For this comparison I took 6 films with (11-20) faces that contain selenium and calculated their ionisation energy, surface energy, electron affinity and minimum direct gap with PBE, using PySCF.

| crystal | crystal structure | film | ionisation energy (eV) | surface energy (J/m²) | electron affinity (eV) | minimum direct gap (eV) |
|---|---|---|---|---|---|---|
| Zn2TeSe(11-20) | P3m1 | 4.2 Å | 5.82 | 0.153 | 3.14 | 2.7 |
| Cd2SeS(11-20) | P3m1 | 4.3 Å | 6.09 | 0.232 | 3.76 | 2.3 |
| Pb2SeS(11-20) | R-3m | 4.3 Å | 4.83 | 0.200 | 3.18 | 1.8 |
| CdSnTeSe(11-20) | R3m | 6.5 Å | 4.88 | 0.144 | 3.49 | 1.5 |
| Pb2TeSe(11-20) | R-3m | 9.0 Å | 4.79 | 0.235 | 3.75 | 1.1 |
| Pb3Te2Se(11-20) | P-3m1 | 9.1 Å | 4.55 | 0.251 | 3.63 | 0.9 |

- The ionisation energy and the minimum direct gap largely move in step: the higher the one, the larger the other, as a rule.
- Cd2SeS(11-20) and Zn2TeSe(11-20) break the pattern. With 6.09 eV, Cd2SeS(11-20) has the higher ionisation energy (against 5.82 eV for Zn2TeSe(11-20)), while its minimum direct gap of 2.3 eV is smaller than the 2.7 eV of Zn2TeSe(11-20).
- On average, the minimum direct gap is 1.3 eV for the 3 crystals that contain lead and 2.2 eV for the rest.
- Of all the crystals in the table, Zn2TeSe(11-20) has the largest minimum direct gap, 2.7 eV. The smallest minimum direct gap, 0.9 eV, belongs to Pb3Te2Se(11-20).